Collected here are the mean nearest-neighbour distance, density and density of states near the Fermi level of 16 elemental crystals. None of the values is taken from experiment, since each was obtained in an rSCAN calculation with VASP.

```
crystal  structure  mean nearest-neighbour distance (Å)  density (g/cm³)  DOS within 0.2 eV of the Fermi level (states/eV per atom)
Au             hcp                               2.8879            18.61                                                       0.28
Au            R-3m                               2.8926            18.61                                                       0.28
Ta             fcc                               2.9751            16.14                                                       1.10
Ru             hcp                               2.6392            12.45                                                       0.79
Bi             hcp                               3.4703            11.06                                                       0.60
Bi           Pm-3m                               3.2611            10.01                                                       0.52
Fe             fcc                               2.4102             9.37                                                       1.60
Ni             hcp                               2.4426             9.29                                                       1.64
Cu             hcp                               2.5210             9.18                                                       0.31
Cd             hcp                               2.9936             8.62                                                       0.22
In           I-43d                               3.1955             7.17                                                       0.48
Sn           I-43d                               3.2421             7.10                                                       0.56
Zn           I-43d                               2.6587             7.09                                                       0.31
Zr             hcp                               3.1801             6.48                                                       0.85
Sn         diamond                               2.8458             5.56                                                       0.03
Al             hcp                               2.8255             2.79                                                       0.38
```

Across this table, the density of states near the Fermi level and the density show no clear relation to each other. Of all the crystals listed, Ni shows the highest density of states near the Fermi level (1.64 states/eV per atom) and Sn (diamond) the lowest (0.03 states/eV per atom).